The mean nearest-neighbour distance and density of states near the Fermi level of crystals that contain molybdenum

For 14 crystals that contain molybdenum, the mean nearest-neighbour distance and density of states near the Fermi level were calculated with PBE using VASP, and the results are collected in the following table. Of the quantities in the table, the mean atomic mass is the one that follows from the formula rather than from a calculation.

| crystal | structure | mean nearest-neighbour distance (Å) | mean atomic mass (u) | DOS within 0.2 eV of the Fermi level (states/eV per atom) |
|---|---|---|---|---|
| Nb2MoSi4Ge2 | Cm | 2.673 | 59.93 | 0.31 |
| Al4Co2WMo | Pmm2 | 2.588 | 63.20 | 0.79 |
| Hf2TiMoN4 | P4mm | 2.126 | 69.60 | 0.49 |
| Ta2NbMo2C5 | I4/mmm | 2.204 | 70.68 | 0.41 |
| HfMoN2 | P3m1 | 2.210 | 75.61 | 0.49 |
| TiMo2 | Fmmm | 2.699 | 79.92 | 1.06 |
| NiMo5 | P-6m2 | 2.689 | 89.74 | 1.16 |
| Ta2Mo2CN | I-4m2 | 2.110 | 96.64 | 0.47 |
| RuMoTe2Se2 | P2/m | 2.570 | 101.69 | 0.47 |
| Mo4Te3 | R-3m | 2.670 | 109.51 | 0.76 |
| La2FeMoPb2 | P-4m2 | 2.955 | 140.67 | 1.36 |
| ReMo | P3m1 | 2.742 | 141.08 | 1.12 |
| IrMo | Pmma | 2.729 | 144.09 | 0.70 |
| W2Mo | Cmmm | 2.750 | 154.54 | 0.52 |

On the whole, the density of states near the Fermi level follows the mean nearest-neighbour distance, with crystals of larger mean nearest-neighbour distance mostly showing a higher density of states near the Fermi level. The trend does not hold for every pair. For Nb2MoSi4Ge2 the mean nearest-neighbour distance is 2.673 Å, larger than the 2.126 Å of Hf2TiMoN4, but the density of states near the Fermi level of Nb2MoSi4Ge2 is 0.31 states/eV per atom, which is lower than the 0.49 states/eV per atom found for Hf2TiMoN4. For the 3 crystals that contain nitrogen, the density of states near the Fermi level averages 0.48 states/eV per atom. The remaining entries average 0.79 states/eV per atom. Of the crystals listed, La2FeMoPb2 has the highest density of states near the Fermi level (1.36 states/eV per atom), while the lowest density of states near the Fermi level belongs to Nb2MoSi4Ge2 (0.31 states/eV per atom).